**Comparing substitution energy, maximum atomic spin moment and gap between filled and empty levels across point defects in crystals that contain oxygen**

The table below lists the substitution energy, maximum atomic spin moment and gap between filled and empty levels of 6 point defects in crystals that contain oxygen, and every value in it was calculated with PBEsol in VASP.

```
crystal    crystal structure                             defect  substitution energy (eV)  max. spin moment of an atom (μB)  gap between filled and empty levels (eV)
ScAlIn2O6                 R3         Zn-doped, cell of 40 atoms                       5.9                             0.104                                       0.0
ZrO2                I4_1/amd          Y-doped, cell of 30 atoms                       2.8                             0.085                                       0.0
AlGaCu2O4              P-3m1         Cd-doped, cell of 32 atoms                       4.0                             0.089                                       0.0
LaAlO3                I4/mcm         Pb-doped, cell of 40 atoms                       9.7                             0.309                                       0.1
La2O3                  P-3m1         Eu-doped, cell of 45 atoms                       1.4                             6.018                                       0.2
Sn3PbO4                    –  Cu-doped, sheet, cell of 32 atoms                       1.4                             0.539                                       0.7
```

The maximum atomic spin moment and the gap between filled and empty levels generally go up together here: where the maximum atomic spin moment is larger, the gap between filled and empty levels is usually larger too. An exception can be found in Eu-doped La2O3 and Cu-doped Sn3PbO4. With 6.018 μB, Eu-doped La2O3 has a larger maximum atomic spin moment than Cu-doped Sn3PbO4 with 0.539 μB, yet its gap between filled and empty levels (0.2 eV) is smaller than the gap between filled and empty levels of Cu-doped Sn3PbO4 (0.7 eV). If we separate the crystals that contain aluminium from the others, we find a mean gap between filled and empty levels of 0.0 eV for these 3 and 0.3 eV for the remaining ones. In this example the defects carry no charge, and their energies are for atoms exchanged with the pure elements.